**Change in volume per atom, maximum atomic spin moment and gap between filled and empty levels of point defects in crystals that contain aluminium**

The unnamed code was used to calculate change in volume per atom, maximum atomic spin moment and gap between filled and empty levels at the r2SCAN level for 9 point defects in crystals that contain aluminium, and the table reports the values obtained.

```
crystal     crystal structure                      defect  change in volume (%)  max. spin moment of an atom (μB)  gap between filled and empty levels (eV)
Al2CuAsSe2              I-4m2  Sb-doped, cell of 30 atoms                  1.81                               0.2                                     0.177
Al4C3                    R-3m  Se-doped, cell of 49 atoms                  1.75                               0.1                                     0.193
BaAl2O4                P6_322                      25% Pb                  8.38                               0.2                                     0.262
CaAl2O4                P2_1/m  Sc-doped, cell of 28 atoms                 -1.04                               0.6                                     0.430
GaAlSb2                 I-42d  Ti-doped, cell of 40 atoms                  0.53                               0.9                                     0.453
MnAlO3                    P-1  Zn-doped, cell of 30 atoms                 -1.10                               3.3                                     0.505
Sc2AlGaO6                  Cm                      25% Mg                 -1.08                               0.6                                     0.505
NbAlO4                   C2/m  Cd-doped, cell of 36 atoms                  4.05                               0.4                                     0.563
Sc2AlInO6                  R3  Er-doped, cell of 40 atoms                  1.12                               2.9                                     3.445
```

On the whole, gap between filled and empty levels follows maximum atomic spin moment. Entries with a larger maximum atomic spin moment mostly show a larger gap between filled and empty levels. The tendency does not hold for Ti-doped GaAlSb2 compared with Cd-doped NbAlO4. Although the maximum atomic spin moment of Ti-doped GaAlSb2 is larger (0.9 μB against 0.4 μB), its gap between filled and empty levels, 0.453 eV, is smaller than the 0.563 eV of Cd-doped NbAlO4. Of all entries, Er-doped Sc2AlInO6 has the largest gap between filled and empty levels, 3.445 eV, and Sb-doped Al2CuAsSe2 the smallest, 0.177 eV.